Substitution energy, distance to the site's neighbours and change in volume per atom of indium-doped crystals that contain silicon

The table below lists the substitution energy, distance to the site's neighbours and change in volume per atom of 10 indium-doped crystals that contain silicon, all calculated with LDA in VASP 6.6.1.

| crystal | crystal structure | defect | substitution energy (eV) | mean distance to neighbours (Å) | change in volume (%) |
|---|---|---|---|---|---|
| SiC | zinc blende | In-doped, cell of 54 atoms | 4.45 | 2.1064 | 1.77 |
| CoNiSi4 | R-3m | In-doped, cell of 24 atoms | 1.88 | 2.5964 | 3.30 |
| TiMoSi2 | Pmm2 | In-doped, cell of 32 atoms | 1.59 | 2.8263 | 1.61 |
| Si | I4_1/amd | In-doped, cell of 48 atoms | 0.61 | 2.7486 | 1.48 |
| ZnSiN2 | P3m1 | In-doped, cell of 36 atoms | 2.13 | 2.0668 | 2.08 |
| Si2GeO6 | C2 | In-doped, cell of 36 atoms | 3.74 | 1.9973 | 2.85 |
| SiGeSn2O8 | C2/m | In-doped, cell of 36 atoms | 2.13 | 2.0972 | 0.95 |
| SiGe | I-4m2 | In-doped, cell of 30 atoms | 0.88 | 2.5440 | 1.77 |
| SiGeO4 | Cmmm | In-doped, cell of 24 atoms | 3.51 | 2.0433 | 5.28 |
| SiGe3 | P-6m2 | In-doped, cell of 32 atoms | 0.67 | 2.5326 | 1.69 |

The substitution energy and the distance to the site's neighbours broadly run against each other here: where the first is higher, the second is usually smaller. The trend breaks for In-doped SiC relative to In-doped ZnSiN2, where a higher substitution energy (4.45 eV rather than 2.13 eV) comes with a distance to the site's neighbours that is larger, namely 2.1064 Å rather than 2.0668 Å. A further case that does not fit is In-doped CoNiSi4 compared with In-doped SiGe3: even with the higher substitution energy of the two, 1.88 eV against 0.67 eV, In-doped CoNiSi4 shows a larger distance to the site's neighbours of 2.5964 Å, while In-doped SiGe3 sits at 2.5326 Å. Splitting the table, the 3 crystals that contain oxygen come to a mean substitution energy of 3.13 eV, and the others to 1.74 eV. Each defect is neutral, and its energy is computed for atoms exchanged with the pure elements.